### Table of minimum direct gap and effective electron mass for crystals of four elements

The values below are minimum direct gap and effective electron mass of 8 crystals of four elements, computed with LDA as implemented in PySCF. A prior relaxation with PBE+D3(BJ) provided the crystal structures for these calculations. The mean atomic mass requires no calculation beyond the formula itself.

| crystal | structure | minimum direct gap (eV) | electron mass (mₑ) | mean atomic mass (u) |
|---|---|---|---|---|
| Al2B2PN3 | P-6m2 | 0.797 | 0.228 | 19 |
| WMoSe2S2 | P3m1 | 1.438 | 0.501 | 84 |
| Sb2TeSeS | R3m | 0.422 | 0.107 | 96 |
| HfPtSe2S2 | Pm | 0.649 | 0.501 | 99 |
| W2Mo2TeSe7 | P3m1 | 0.964 | 0.684 | 103 |
| BiSbTe2S | R3m | 0.467 | 0.366 | 124 |
| CdPbTeSe | R3m | 0.923 | 0.373 | 132 |
| HgPbTeSe | R3m | 0.838 | 0.420 | 154 |

- Of all entries, W2Mo2TeSe7 has the largest effective electron mass, 0.684 mₑ, and Sb2TeSeS the smallest, 0.107 mₑ.
- Crystals with a larger effective electron mass mostly have a larger minimum direct gap as well, though not without exception.
- HfPtSe2S2 has a larger effective electron mass than CdPbTeSe (0.501 mₑ against 0.373 mₑ), yet its minimum direct gap is smaller: 0.649 eV against 0.923 eV.
- With 0.366 mₑ and 0.373 mₑ, the effective electron mass of BiSbTe2S and CdPbTeSe is almost equal. Their minimum direct gap differs clearly, 0.467 eV for BiSbTe2S and 0.923 eV for CdPbTeSe.

Some of these crystals exist only on paper, and calculations of this kind do not establish whether all of them can be made.